For 12 crystals that contain arsenic, the table gives the band gaps as calculated with mBJ. The calculations were run in VASP. The calculations start from structures that were relaxed earlier with PBE. The mean atomic mass follows from the formula of each crystal, so it is known before any calculation is run.

```
crystal,structure,mean atomic mass (u),band gap (eV)
Al3BAs4,Pm,48.9,1.11
In6SbAs4P,R3,95.1,0.43
RbCd2AsS,I-4m2,83.5,0.84
Al2BiAs,R3m,84.5,0.19
AlGa2InSbAs3,Cm,78.5,0.90
AlGa2As2P,Imm2,57.9,2.04
GaAlAs2,F-43m,61.6,1.53
Tl3As5O9,P31m,66.6,4.05
B3Sb2As,P3m1,58.5,1.04
AlInAs2,R3m,72.9,1.16
ZnSnAsP,I2_12_12_1,72.5,0.97
Ga4InAs5,Imm2,76.8,0.89
```

Across most of the table, the crystals with a higher mean atomic mass are the ones with a smaller band gap. This does not hold for Tl3As5O9 and Al3BAs4. Although Tl3As5O9 has the higher mean atomic mass of the two (66.6 u against 48.9 u), its band gap is larger, at 4.05 eV against 1.11 eV. Likewise, AlInAs2 has a higher mean atomic mass than B3Sb2As (72.9 u and 58.5 u), while its band gap is larger than that of B3Sb2As (1.16 eV and 1.04 eV).